Here are 14 crystals that contain titanium with their densities of states near the Fermi level. The values come from r2SCAN calculations run in Quantum ESPRESSO. The atomic positions and cells were relaxed with PBE first, and the calculations here were run on those structures. The mean atomic mass column comes straight from the formula, not from the calculations.

| crystal | structure | mean atomic mass (u) | DOS within 0.2 eV of the Fermi level (states/eV per atom) |
|---|---|---|---|
| TiC | rock salt | 30 | 0.13 |
| ZrHfTi2Si4 | Pm | 60 | 0.27 |
| ZrTiSi4 | F222 | 42 | 0.33 |
| TiAlCoNi | P4mm | 48 | 0.42 |
| TiNiSi2 | P4/mmm | 41 | 0.44 |
| CsTiCl3 | P6_3/mmc | 57 | 0.47 |
| TiVWN3 | P3m1 | 54 | 0.49 |
| TiW4CN4 | P3m1 | 85 | 0.50 |
| ZrTi2NiSi4 | Pm | 45 | 0.51 |
| LaTiSi2 | Pmn2_1 | 61 | 0.60 |
| TiCo6W | P4/mmm | 73 | 0.82 |
| TiMo2 | Fmmm | 80 | 0.95 |
| TiMo | Cmmm | 72 | 1.15 |
| Ti3Ag | Cu3Au type | 63 | 1.67 |

Crystals with a higher mean atomic mass mostly have a higher density of states near the Fermi level as well, though not in every case. A case that breaks the pattern is ZrHfTi2Si4. Its mean atomic mass is higher than that of ZrTi2NiSi4 (60 u vs. 45 u), and still its density of states near the Fermi level is lower, 0.27 states/eV per atom against 0.51 states/eV per atom for ZrTi2NiSi4. Ti3Ag has the highest density of states near the Fermi level in the table (1.67 states/eV per atom), and TiC has the lowest density of states near the Fermi level (0.13 states/eV per atom). These results don't settle whether all of the crystals can be made. Some are known only from calculations.